Below are the distance to the site's neighbours, density of states near the Fermi level and substitution energy of 11 tin-doped crystals. They were calculated with PBEsol. The program was VASP 6.6.1.

| crystal | crystal structure | defect | mean distance to neighbours (Å) | DOS within 0.4 eV of the Fermi level (states/eV per atom) | substitution energy (eV) |
|---|---|---|---|---|---|
| Sc3In | Cu3Au type | Sn-doped, cell of 32 atoms | 3.142 | 1.435 | -0.664 |
| Nb3In | Pm-3n | Sn-doped, cell of 32 atoms | 2.930 | 1.277 | -0.795 |
| Sc6FeSb2 | P-62m | Sn-doped, cell of 27 atoms | 3.006 | 0.985 | 0.620 |
| NbMoAs2 | P-3m1 | Sn-doped, cell of 32 atoms | 2.720 | 0.477 | 1.409 |
| ZrHfTiN3 | P3m1 | Sn-doped, +3% biaxial strain in the (0001) plane, cell of 24 atoms | 2.233 | 0.371 | 6.040 |
| Zn | fcc | Sn-doped, cell of 27 atoms | 2.827 | 0.292 | 0.582 |
| Hf3InN4 | Pm-3m | Sn-doped, cell of 32 atoms | 2.325 | 0.283 | 0.915 |
| InBSb2 | P-4m2 | Sn-doped, cell of 32 atoms | 2.802 | 0.213 | 0.501 |
| WSiGe | P4/mmm | Sn-doped, cell of 24 atoms | 2.740 | 0.212 | 1.194 |
| AlGa2AsN2 | P3m1 | Sn-doped, cell of 24 atoms | 2.241 | 0.177 | 3.125 |
| GaCuSe2 | P3m1 | Sn-doped, cell of 36 atoms | 2.897 | 0.161 | 0.643 |

- Among these crystals, the distance to the site's neighbours is largest for Sn-doped Sc3In (3.142 Å). It is smallest for Sn-doped ZrHfTiN3 (2.233 Å).
- As a rule, a higher substitution energy goes with a smaller distance to the site's neighbours in this table.
- Sn-doped Sc6FeSb2 and Sn-doped InBSb2 go against this tendency. The substitution energy of Sn-doped Sc6FeSb2 is higher, at 0.620 eV against 0.501 eV. Yet its distance to the site's neighbours is larger, at 3.006 Å against 2.802 Å.
- Of the crystals in the table, 3 contain nitrogen. For these, the distance to the site's neighbours averages 2.266 Å. For the rest, it averages 2.883 Å.

Every defect is neutral. The pure elements serve as the source and sink of the exchanged atoms.